Below are 6 crystals of three elements. Their maximum atomic spin moment, Fermi velocity and density of states near the Fermi level were computed at the optB88-vdW level with SIESTA 5.4.2. The geometries used here come from an earlier relaxation with r2SCAN. The calculations do not produce the mean atomic mass. That value is fixed by the composition of each crystal.

```
crystal,structure,max. spin moment of an atom (μB),mean atomic mass (u),mean Fermi velocity (×10⁵ m/s),DOS within 0.2 eV of the Fermi level (states/eV per atom)
NaNiO2,C2/m,0.7,28.4,1.333,0.173
Fe2PtSn,F-43m,2.9,106.4,4.931,0.497
Fe2IrSn,F-43m,2.9,105.7,3.768,0.579
Fe2RuSn,F-43m,2.9,82.9,3.071,0.671
Fe2NiSn,F-43m,2.8,72.3,3.633,0.697
Fe2CoSn,F-43m,2.7,72.3,3.233,0.725
```

- The Fermi velocity and the mean atomic mass go roughly hand in hand here. A higher Fermi velocity generally comes with a higher mean atomic mass.
- Fe2NiSn and Fe2RuSn run against this tendency. Although Fe2NiSn has the higher Fermi velocity (3.633 ×10⁵ m/s, compared with 3.071 ×10⁵ m/s for Fe2RuSn), its mean atomic mass of 72.3 u is lower than the 82.9 u of Fe2RuSn.
- For Fe2PtSn the Fermi velocity is 4.931 ×10⁵ m/s, the highest value in the table. For NaNiO2 it is 1.333 ×10⁵ m/s, the lowest value.